# Crystals of space group P3m1 that contain carbon, computed c-axis Drude plasma energy, lattice parameter a and c-axis product of resistivity and mean free path

The table lists c-axis Drude plasma energy, lattice parameter a and c-axis product of resistivity and mean free path for 6 crystals of space group P3m1 that contain carbon, calculated with r2SCAN in VASP 6.6.1. Mean atomic mass is not a calculated result. It follows from the formula.

```
crystal  c-axis Drude plasma energy (eV)   a (Å)  mean atomic mass (u)  c-axis product of resistivity and mean free path (×10⁻¹⁶ Ω m²)
TiMoC                               1.82  3.0078                 51.94                                                          30.567
AlWCO                               2.64  3.0030                 59.71                                                          27.713
NbVC                                2.97  3.0182                 51.95                                                          21.545
TaNbC                               3.59  3.1307                 95.29                                                          21.724
TaVC                                3.18  3.0144                 81.30                                                          20.782
NbSi2C3                             2.53  3.1663                 30.85                                                          18.228
```

In most pairs of crystals, the one with the larger lattice parameter a has the smaller c-axis product of resistivity and mean free path. TaNbC and TaVC go against this tendency. TaNbC has the larger lattice parameter a (3.1307 Å against 3.0144 Å), yet its c-axis product of resistivity and mean free path is larger: 21.724 ×10⁻¹⁶ Ω m² against 20.782 ×10⁻¹⁶ Ω m². Lattice parameter a ranges from 3.0030 Å for AlWCO to 3.1663 Å for NbSi2C3. For the 3 crystals that contain niobium, the mean lattice parameter a comes to 3.1051 Å. The other crystals give 3.0084 Å.